Comparison of bulk modulus, longitudinal speed of sound and Debye temperature across crystals of space group Cm

For 20 crystals of space group Cm, the bulk modulus, longitudinal speed of sound and Debye temperature were calculated with SevenNet-l3i5 in SevenNet. The results follow. Unlike the other columns, the mean atomic mass requires no calculation, only the formula.

| crystal | bulk modulus (GPa) | longitudinal speed of sound (km/s) | mean atomic mass (u) | elastic Debye temperature (K) |
|---|---|---|---|---|
| Na6ZnAlSn | 16.83 | 3.16 | 38.78 | 153.18 |
| Pt3Te4Se2 | 20.76 | 2.01 | 139.29 | 125.72 |
| Na4SiGeS5O | 26.86 | 4.33 | 30.75 | 256.19 |
| ZnCdHg4Te3Se3 | 37.56 | 2.80 | 133.32 | 138.18 |
| SnSiO3 | 41.77 | 4.24 | 38.96 | 358.03 |
| NaLiY2S4 | 45.98 | 5.04 | 42.00 | 341.02 |
| ZrSi5Ge6 | 65.87 | 4.82 | 55.62 | 290.08 |
| AlGa2As2P | 66.97 | 5.11 | 57.87 | 327.06 |
| CuAgSi4P6 | 78.91 | 5.88 | 39.13 | 378.20 |
| Al5NiCu | 103.59 | 5.98 | 36.74 | 396.86 |
| ZrSnPb2O6 | 109.99 | 4.78 | 72.03 | 353.85 |
| LuGa2InO6 | 114.68 | 5.20 | 52.52 | 404.97 |
| Sc2SiSnO7 | 117.52 | 6.78 | 31.70 | 490.68 |
| Y2SiGeO7 | 128.72 | 6.83 | 35.50 | 480.62 |
| Mg2TiSn3O10 | 135.37 | 6.60 | 38.29 | 486.20 |
| Ni2Pt7Ir | 160.28 | 3.63 | 167.52 | 255.23 |
| ScAl3O6 | 166.23 | 8.87 | 22.19 | 729.63 |
| W3Si5Ge | 218.83 | 5.87 | 84.95 | 426.06 |
| CoRu3Mo2 | 276.08 | 5.69 | 92.34 | 317.50 |
| CrMoN2 | 297.74 | 7.81 | 43.99 | 658.85 |

The longitudinal speed of sound and the Debye temperature broadly increase together across the table. The trend does not hold for CoRu3Mo2 against SnSiO3. Although CoRu3Mo2 has a higher longitudinal speed of sound, 5.69 km/s compared with 4.24 km/s, its Debye temperature of 317.50 K is lower than the 358.03 K of SnSiO3. A further exception is AlGa2As2P, which has a higher longitudinal speed of sound than ZrSnPb2O6 (5.11 km/s against 4.78 km/s), yet its Debye temperature is lower: 327.06 K against 353.85 K.

Calculations of this kind do not show whether all of these crystals can be made. Some exist only on paper.